The table below lists the volume per atom, band gap and formation energy of 11 crystals of 5 elements. All values were calculated with LDA using CP2K 2026.2.

| crystal | structure | volume per atom (Å³) | band gap (eV) | formation energy (eV/atom) |
|---|---|---|---|---|
| MgScGaSnN4 | Pm | 13.034 | 1.440 | -0.9495 |
| KCdHCO3 | P-6m2 | 12.674 | 1.226 | -1.3817 |
| MgGaInSnN4 | Pm | 13.350 | 0.686 | -0.5138 |
| Mn2BiSbSe4I2 | Cm | 25.628 | 0.412 | -0.4342 |
| Zn2CdHgSeS3 | Pm | 22.212 | 0.359 | -0.6118 |
| BiSbTeSeS | P2/m | 27.369 | 0.355 | -0.2116 |
| Bi2Sb2TeSe2S3 | Cm | 25.819 | 0.281 | -0.2465 |
| Al2GaB3P3N3 | P-62m | 14.255 | 0.160 | -0.4579 |
| AlGa3SbPN2 | Pm | 16.833 | 0.000 | -0.3551 |
| AlGaIn2Sb2As2 | Pmm2 | 27.742 | 0.000 | -0.1884 |
| Sn3PbTeSe2S | Pmmm | 26.420 | 0.000 | -0.3916 |

On average, the band gap is 0.053 eV for the 3 crystals that contain aluminium and 0.595 eV for the rest. The formation energy and the band gap tend to move in opposite directions: where the formation energy is higher, the band gap is mostly smaller. We should not read too much into this tendency. For BiSbTeSeS the formation energy is -0.2116 eV/atom and for Sn3PbTeSe2S it is -0.3916 eV/atom, so BiSbTeSeS has the higher formation energy. Its band gap, however, is larger, at 0.355 eV against 0.000 eV.

Measured band gaps are usually larger than those calculated with LDA.